Using MACE 0.3.16 with MACE-MPA-0+D3(BJ), we computed the mean nearest-neighbour distance, Young's modulus and elastic constant C13 for a set of 9 crystals that contain antimony, listed in the table that follows. The mean atomic mass listed for each crystal is fixed by its formula and is not an outcome of the calculations.

```json
[
  {"crystal": "Zn4Si3GeSb8", "structure": "P-4", "mean atomic mass (u)": 87, "mean nearest-neighbour distance (Å)": 2.6013, "Young's modulus (GPa)": 48.6, "C13 (GPa)": 51.3},
  {"crystal": "Ga6SbAs5", "structure": "P3m1", "mean atomic mass (u)": 76, "mean nearest-neighbour distance (Å)": 2.4728, "Young's modulus (GPa)": 83.6, "C13 (GPa)": 39.0},
  {"crystal": "In5Sb2AsP2", "structure": "R3m", "mean atomic mass (u)": 95, "mean nearest-neighbour distance (Å)": 2.6307, "Young's modulus (GPa)": 49.0, "C13 (GPa)": 35.1},
  {"crystal": "BiSb5Se6", "structure": "P3m1", "mean atomic mass (u)": 108, "mean nearest-neighbour distance (Å)": 2.8550, "Young's modulus (GPa)": 45.9, "C13 (GPa)": 31.8},
  {"crystal": "CuSbPBr", "structure": "P3m1", "mean atomic mass (u)": 74, "mean nearest-neighbour distance (Å)": 2.5648, "Young's modulus (GPa)": 41.7, "C13 (GPa)": 31.5},
  {"crystal": "BiSbTeSe2", "structure": "R3m", "mean atomic mass (u)": 123, "mean nearest-neighbour distance (Å)": 2.9096, "Young's modulus (GPa)": 42.6, "C13 (GPa)": 26.5},
  {"crystal": "InSbTe2Se", "structure": "R3m", "mean atomic mass (u)": 114, "mean nearest-neighbour distance (Å)": 2.9251, "Young's modulus (GPa)": 36.1, "C13 (GPa)": 20.8},
  {"crystal": "AgBiSbI", "structure": "R3m", "mean atomic mass (u)": 141, "mean nearest-neighbour distance (Å)": 2.9453, "Young's modulus (GPa)": 16.6, "C13 (GPa)": 18.9},
  {"crystal": "BiSbI6", "structure": "R3", "mean atomic mass (u)": 137, "mean nearest-neighbour distance (Å)": 3.0378, "Young's modulus (GPa)": 15.9, "C13 (GPa)": 4.7}
]
```

Among these crystals, Zn4Si3GeSb8 has the highest elastic constant C13, at 51.3 GPa, while BiSbI6 has the lowest elastic constant C13, at 4.7 GPa. The elastic constant C13 and the Young's modulus follow each other fairly well. A higher elastic constant C13 usually means a higher Young's modulus. Not every crystal fits, though. Zn4Si3GeSb8 has an elastic constant C13 of 51.3 GPa against 39.0 GPa for Ga6SbAs5, but its Young's modulus, at 48.6 GPa, is lower than the 83.6 GPa of Ga6SbAs5. The 4 crystals that contain bismuth have a mean elastic constant C13 of 20.5 GPa, compared with 35.5 GPa for the rest.